# Maximum atomic spin moment, degree of spin polarisation near the Fermi level and density of states near the Fermi level for a set of crystals that contain ruthenium

Below are 6 crystals that contain ruthenium with their maximum atomic spin moment, degree of spin polarisation near the Fermi level and density of states near the Fermi level, as calculated using FLEUR MaX-R8.1 with LDA. Prior to the calculations, each structure was relaxed with PBE. Mean atomic mass in the table comes from the chemical formula, not from the calculations.

```
crystal     structure  mean atomic mass (u)  max. spin moment of an atom (μB)  degree of spin polarisation (%)  DOS within 0.2 eV of the Fermi level (states/eV per atom)
Sr2NbRuO6        I4/m                    47                               0.4                            28.64                                                      0.461
Sr2RuSnO6        C2/m                    49                               1.2                            95.08                                                      0.509
Sr2HfRuO6        C2/m                    55                               1.2                            75.26                                                      0.320
Co2CuRu            Cm                    71                               1.4                            22.76                                                      1.433
AlInCo4Ru2       R-3m                    72                               1.4                            36.17                                                      1.050
FeRu             R-3m                    78                               1.4                             6.67                                                      1.535
```

Crystals with a larger maximum atomic spin moment mostly have a higher density of states near the Fermi level as well, though not in every case. One exception: Sr2HfRuO6 has the larger maximum atomic spin moment (1.2 μB against 0.4 μB for Sr2NbRuO6), yet its density of states near the Fermi level (0.320 states/eV per atom) is lower than that of Sr2NbRuO6 (0.461 states/eV per atom). Splitting the table, the 3 crystals that contain oxygen average 0.430 states/eV per atom in density of states near the Fermi level, while the remaining ones average 1.339 states/eV per atom.